### Density of states near the Fermi level, outward shift of the neighbours and maximum shift of a host atom of point defects in crystals that contain germanium

In this example we look at 7 point defects in crystals that contain germanium. For each of them the table gives the density of states near the Fermi level, outward shift of the neighbours and maximum shift of a host atom, all calculated with r2SCAN using the unnamed code.

<table>
<tr><th>crystal</th><th>crystal structure</th><th>defect</th><th>DOS within 0.4 eV of the Fermi level (states/eV per atom)</th><th>mean outward shift of neighbours (Å)</th><th>max. shift of a host atom (Å)</th></tr>
<tr><td>Ge3Sn</td><td>P3m1</td><td>Sn vacancy, cell of 35 atoms</td><td>0.19</td><td>-0.436</td><td>0.553</td></tr>
<tr><td>Si2GeSnC2</td><td>P3m1</td><td>Si vacancy (next to 4 Ge), cell of 35 atoms</td><td>0.10</td><td>-0.372</td><td>0.394</td></tr>
<tr><td>GeSn</td><td>zinc blende</td><td>Ge vacancy, cell of 31 atoms</td><td>0.23</td><td>-0.328</td><td>0.328</td></tr>
<tr><td>Ni7PdSi4Ge4</td><td>Pm</td><td>Ni vacancy (site 1 of 5), cell of 31 atoms</td><td>0.30</td><td>-0.033</td><td>0.221</td></tr>
<tr><td>PdGe</td><td>Pnma</td><td>Ge vacancy, cell of 31 atoms</td><td>0.28</td><td>-0.004</td><td>0.106</td></tr>
<tr><td>Si4Ge3Sn4C5</td><td>Pm</td><td>Ge-on-Si antisite (site 2 of 4), cell of 32 atoms</td><td>0.12</td><td>0.084</td><td>0.086</td></tr>
<tr><td>Si3GeSnC3</td><td>P3m1</td><td>Ge-on-Si antisite (site 3 of 3), cell of 32 atoms</td><td>0.09</td><td>0.072</td><td>0.078</td></tr>
</table>

As a rule of thumb for this table, a larger outward shift of the neighbours mostly comes with a smaller maximum shift of a host atom, even if not every pair of crystals follows it. We should not expect the rule to hold for every pair. For the Ge-on-Si antisite in Si4Ge3Sn4C5 and the Ge-on-Si antisite in Si3GeSnC3, the outward shift of the neighbours values are 0.084 Å and 0.072 Å, so the Ge-on-Si antisite in Si4Ge3Sn4C5 has the larger one, but the maximum shift of a host atom values are 0.086 Å and 0.078 Å, and the maximum shift of a host atom of the Ge-on-Si antisite in Si4Ge3Sn4C5 is larger. If we sort the table by outward shift of the neighbours, the Ge-on-Si antisite in Si4Ge3Sn4C5 comes out on top with 0.084 Å, and the Sn vacancy in Ge3Sn sits at the bottom with -0.436 Å.